Calculated Debye temperature, mean nearest-neighbour distance and longitudinal speed of sound of crystals of space group Cm

Using PET-MAD-S 1.6 calculations run in UPET 0.3.1, the Debye temperature, mean nearest-neighbour distance and longitudinal speed of sound were determined for 8 crystals of space group Cm. The results are shown below. The mean atomic mass listed in the table is obtained from the formula, not from the calculations.

```
crystal,elastic Debye temperature (K),mean nearest-neighbour distance (Å),longitudinal speed of sound (km/s),mean atomic mass (u)
Bi2Sb2Te3Se3,153.54,2.8794,2.57,128.12
Zn3Cd5Te8,176.51,2.7187,3.32,111.19
Sc2Sn2Te5,212.24,2.9330,3.47,107.26
AlInSbP,279.39,2.5071,4.62,73.63
Zn3Al3Sb2AsSe3,289.13,2.4832,4.53,69.37
HfSiC2,441.95,1.9773,5.95,57.65
ScGa2In3N6,453.23,2.0309,6.25,51.08
Nb2V2N5,697.41,2.0105,7.95,39.75
```

Sorting the crystals by longitudinal speed of sound reveals a general tendency for the mean atomic mass to be lower where the longitudinal speed of sound is higher. A counterexample is provided by AlInSbP, whose longitudinal speed of sound of 4.62 km/s is higher than the 4.53 km/s of Zn3Al3Sb2AsSe3, while its mean atomic mass of 73.63 u is higher than that of Zn3Al3Sb2AsSe3, which is 69.37 u. Among all entries, the highest longitudinal speed of sound is found for Nb2V2N5 and the lowest longitudinal speed of sound for Bi2Sb2Te3Se3, with values of 7.95 km/s and 2.57 km/s respectively.